# Films with (11-20) faces that contain phosphorus: ionisation energy, band gap and electron affinity from calculation

Using GPAW at the PBE level, the ionisation energy, band gap and electron affinity were worked out for 15 films with (11-20) faces that contain phosphorus, as the table shows. The calculations started from structures that had already been relaxed with PBEsol.

| crystal | crystal structure | film | ionisation energy (eV) | band gap (eV) | electron affinity (eV) |
|---|---|---|---|---|---|
| GaP(11-20) | wurtzite | 5.7 Å | 5.61 | 1.13 | 4.480 |
| Al2AsP(11-20) | R3m | 5.9 Å | 5.44 | 0.30 | 5.131 |
| Zn2PI(11-20) | R3m | 8.1 Å | 5.43 | 1.99 | 3.446 |
| Al2GaAs2P(11-20) | P3m1 | 7.9 Å | 5.34 | 1.13 | 4.213 |
| GaInP2(11-20) | R3m | 8.0 Å | 5.33 | 1.34 | 3.981 |
| GaInSbP(11-20) | P3m1 | 4.2 Å | 5.24 | 1.40 | 3.834 |
| In2AsP(11-20) | P3m1 | 8.4 Å | 5.22 | 1.32 | 3.905 |
| GaInAsP(11-20) | R3m | 8.1 Å | 5.11 | 1.23 | 3.882 |
| AsP(11-20) | R3m | 5.4 Å | 4.97 | 0.31 | 4.665 |
| Ga2SbP(11-20) | P3m1 | 6.1 Å | 4.88 | 0.35 | 4.527 |
| AlIn2Sb2P(11-20) | P3m1 | 8.7 Å | 4.84 | 0.89 | 3.949 |
| Al2SbP(11-20) | R3m | 10.3 Å | 4.81 | 0.41 | 4.403 |
| Mg5Si5As8P2(11-20) | – | 10 Å, P at the surface | 4.72 | 0.47 | 4.248 |
| In3Sb2P(11-20) | P3m1 | 6.7 Å | 4.68 | 0.37 | 4.303 |
| RbTiPBr2(11-20) | P-6m2 | 6.3 Å | 4.40 | 1.38 | 3.018 |

- Among these crystals, Zn2PI(11-20) had the largest band gap, at 1.99 eV, and Al2AsP(11-20) the smallest, at 0.30 eV.
- The electron affinity and the band gap tended to move in opposite directions in this table.
- One exception was GaP(11-20) compared with Mg5Si5As8P2(11-20). Its electron affinity was larger, at 4.480 eV versus 4.248 eV, but its band gap, at 1.13 eV, was larger than the 0.47 eV of Mg5Si5As8P2(11-20).
- GaP(11-20) and Al2SbP(11-20) had nearly the same electron affinity, 4.480 eV and 4.403 eV, but clearly different band gaps: 1.13 eV and 0.41 eV.